**Surface energy and mean nearest-neighbour distance of films with (010) faces**

We calculated the surface energy and mean nearest-neighbour distance of 10 films with (010) faces with PET-OMat-S, using UPET 0.3.1. The table collects the results.

| crystal | crystal structure | film | surface energy (J/m²) | mean nearest-neighbour distance (Å) |
|---|---|---|---|---|
| Fe3Ni(010) | Cmmm | 5.8 Å | 2.36 | 2.442 |
| TiPtSi(010) | Pnma | 7.6 Å | 2.11 | 2.463 |
| AlNiCu(010) | Cm | 8.2 Å | 1.75 | 2.426 |
| WMoSi2Ge2(010) | Amm2 | 7.0 Å | 1.72 | 2.591 |
| Al4Cu5Ir(010) | C2/m | 6.0 Å | 1.37 | 2.474 |
| NiPdSiGe(010) | P2_1/m | 5.1 Å | 1.18 | 2.311 |
| CaAl2O4(010) | P2_1/m | 7.5 Å | 0.89 | 1.950 |
| Al4SbAsP2(010) | Cm | 8.1 Å | 0.64 | 2.406 |
| Ga3Sb2P(010) | Imm2 | 18.7 Å | 0.43 | 2.491 |
| Sn2Pb3S5(010) | C2/m | 4.2 Å | 0.13 | 2.669 |

The surface energy ranges from 0.13 J/m² for Sn2Pb3S5(010) up to 2.36 J/m² for Fe3Ni(010). The surface energy and the mean nearest-neighbour distance vary here without any clear connection.